Results for crystals that contain oxygen: band gap and volume per atom

I calculated the band gap and volume per atom of 12 crystals that contain oxygen with r2SCAN, using VASP 6.6.1, and the values are collected below.

| crystal | band gap (eV) | volume per atom (Å³) |
|---|---|---|
| Nb3WO8 (Cmmm) | 0.0 | 11.6 |
| In2CuO4 (spinel) | 0.0 | 12.8 |
| Y2Ti2O7 (C2/m) | 4.4 | 14.8 |
| Hf2WGeO8 (P2) | 1.2 | 13.8 |
| SrMg3O4 (Pm-3m) | 2.8 | 11.9 |
| TaVCO (P-6m2) | 0.0 | 11.7 |
| In2O3 (P2_1/m) | 1.0 | 12.2 |
| Ta2Nb4O15 (Cm) | 3.1 | 12.9 |
| BaNbNO2 (P4mm) | 1.8 | 14.6 |
| K3NbO8 (I-42m) | 3.3 | 15.0 |
| TiAlBi2O6 (P4/mmm) | 0.0 | 11.5 |
| YCuO2 (P6_3/mmc) | 3.0 | 15.3 |

As a tendency, I see a larger volume per atom in the crystals whose band gap is larger. Compared with YCuO2, Y2Ti2O7 has a larger band gap (4.4 eV against 3.0 eV) and still a volume per atom that is smaller (14.8 Å³ against 15.3 Å³).

Calculations of this kind leave open whether all of these crystals can be made. Some have only been proposed on paper.